The table below lists the band gap, density of states near the Fermi level, density and lattice parameter a of 7 crystals of space group I4/m that contain tungsten. I calculated all values with r2SCAN in the unnamed code.

| crystal | band gap (eV) | DOS within 0.2 eV of the Fermi level (states/eV per atom) | density (g/cm³) | a (Å) |
|---|---|---|---|---|
| Co4W | 0.0 | 0.72 | 12.05 | 5.633 |
| Cu4W | 0.0 | 0.64 | 11.73 | 5.648 |
| Ni4W | 0.0 | 0.87 | 12.24 | 5.684 |
| Ru4W | 0.0 | 0.97 | 13.93 | 6.064 |
| Ir4W | 0.0 | 0.79 | 21.86 | 6.110 |
| Au4W | 0.0 | 0.91 | 18.99 | 6.383 |
| Ta4W | 0.0 | 1.00 | 17.14 | 7.350 |

No crystal in the table has a lattice parameter a above that of Ta4W (7.350 Å) or below that of Co4W (5.633 Å). As a rule, where the lattice parameter a is larger, the density is higher too.

Compare Ta4W with Ir4W: with lattice parameter a values of 7.350 Å and 6.110 Å, the lattice parameter a of Ta4W is larger. Its density, however, is lower, at 17.14 g/cm³ against 21.86 g/cm³. The lattice parameter a of Ru4W (6.064 Å) is close to that of Ir4W (6.110 Å). Their densities, 13.93 g/cm³ and 21.86 g/cm³, differ clearly.